## Calculated band gap, mean nearest-neighbour distance and ionisation energy for films that contain nitrogen

What you see in the table are the band gap, mean nearest-neighbour distance and ionisation energy of 6 films that contain nitrogen, calculated with PBEsol using Quantum ESPRESSO.

```
crystal              crystal structure                    film  band gap (eV)  mean nearest-neighbour distance (Å)  ionisation energy (eV)
TaNO(100)                       P2_1/c                   4.9 Å          1.104                                 1.95                     6.6
ZnGeN2(100)                     Pna2_1                  13.6 Å          1.113                                 1.86                     5.5
AlBN2(100)                      Pmn2_1                  12.7 Å          2.810                                 1.62                     5.1
Sc2Al5In3N10(11-20)                  –  8 Å, Sc at the surface          1.686                                 1.92                     4.3
YSc4N5(110)                       I4/m                  10.2 Å          0.473                                 2.11                     3.9
Sc2AlN3(100)                    Cmc2_1                   5.3 Å          0.873                                 1.97                     2.9
```

As a rough pattern, crystals with a larger band gap tend to have a smaller mean nearest-neighbour distance, though not every pair follows it. Not every pair fits. For Sc2Al5In3N10(11-20) the band gap is 1.686 eV and for ZnGeN2(100) it is 1.113 eV, so Sc2Al5In3N10(11-20) is ahead there. Its mean nearest-neighbour distance, however, is larger: 1.92 Å for Sc2Al5In3N10(11-20), 1.86 Å for ZnGeN2(100).